## Density, mean nearest-neighbour distance and band gap of crystals that contain oxygen

The data set contains 11 crystals that contain oxygen. For each, the density, mean nearest-neighbour distance and band gap were calculated with SCAN, using VASP.

| crystal | structure | density (g/cm³) | mean nearest-neighbour distance (Å) | band gap (eV) |
|---|---|---|---|---|
| SrCaO2 | P4/mmm | 3.8 | 2.43 | 1.29 |
| LaLuY2O6 | Pm | 7.0 | 2.26 | 4.42 |
| BaSnO3 | Imma | 7.2 | 2.24 | 1.48 |
| SrHfO3 | P4mm | 7.6 | 2.21 | 4.29 |
| ZrO2 | fluorite | 6.2 | 2.20 | 3.87 |
| Sr2CaMoO6 | Fm-3m | 4.8 | 2.14 | 2.44 |
| TiO | C2/m | 5.0 | 2.04 | 0.00 |
| RuWO4 | Cmmm | 8.9 | 1.95 | 0.00 |
| LiLaO2 | R-3m | 4.2 | 1.95 | 3.53 |
| TiGeO4 | P2_1/c | 5.1 | 1.90 | 1.90 |
| TiO2 | P4_2/nmc | 4.5 | 1.89 | 2.83 |

Values of the mean nearest-neighbour distance lie between 1.89 Å, for TiO2, and 2.43 Å, for SrCaO2. These data do not suggest a clear dependence of the band gap on the mean nearest-neighbour distance.